The electron affinity and ionisation energy below were calculated for 11 films that contain niobium with r2SCAN, using VASP. Relaxation of the structures was done earlier with PBEsol, not with the method used here.

| crystal | crystal structure | film | electron affinity (eV) | ionisation energy (eV) |
|---|---|---|---|---|
| NbP(110) | I4_1md | 8.2 Å | 3.89 | 3.951 |
| NbWO4(100) | P-42_1m | 9.9 Å | 5.12 | 5.208 |
| NbInO4(001) | P2/c | 10.3 Å | 3.85 | 7.026 |
| NbNO(010) | P2_1/c | 7.5 Å | 2.03 | 3.136 |
| LiNbO2(11-20) | P6_3/mmc | 4.3 Å | 2.82 | 2.917 |
| TaNbW2O8(010) | Cmm2 | 3.5 Å | 5.00 | 5.107 |
| TiNbO4(010) | Pnc2 | 9.3 Å | 4.55 | 4.646 |
| NbAs(110) | I4_1md | 8.5 Å | 3.99 | 4.045 |
| Nb2AsP(010) | Pc | 9.6 Å | 3.90 | 3.965 |
| Nb2Te3(010) | C2/m | 5.5 Å | 4.58 | 4.614 |
| TaNbP2(010) | Pc | 14.1 Å | 3.90 | 4.008 |

The highest ionisation energy belongs to NbInO4(001) at 7.026 eV, the lowest ionisation energy to LiNbO2(11-20) at 2.917 eV. Where the ionisation energy is higher, the electron affinity is usually larger too. NbInO4(001) goes against this: its ionisation energy is higher than that of NbAs(110) (7.026 eV against 4.045 eV), yet its electron affinity is smaller (3.85 eV against 3.99 eV).